## Elastic constant C13, volume per atom and longitudinal speed of sound across crystals of three elements

Here are the elastic constant C13, volume per atom and longitudinal speed of sound of 8 crystals of three elements, as obtained from PET-OMAD-S calculations with UPET 0.3.1.

```
crystal           C13 (GPa)  volume per atom (Å³)  longitudinal speed of sound (km/s)
V3B3N8 (P-6)         156.75                   9.5                                 9.0
LaB2C2 (P4/mbm)       66.12                  11.4                                 7.5
WMoN2 (P-3m1)        241.70                   9.9                                 7.0
YScN2 (R3m)           92.17                  16.0                                 6.5
Al4Sb3As (I-42m)      40.54                  27.4                                 4.8
RbLiH2 (P4/mmm)        5.68                  18.9                                 4.0
Ge5SnPb4 (I-4)        37.04                  31.0                                 3.0
HfHg2Se4 (I-4)        18.49                  28.0                                 2.2
```

The longitudinal speed of sound and the volume per atom tend to move in opposite directions in this table. LaB2C2 has a higher longitudinal speed of sound than WMoN2 (7.5 km/s vs. 7.0 km/s), yet the volume per atom of LaB2C2 is larger: 11.4 Å³ vs. 9.9 Å³.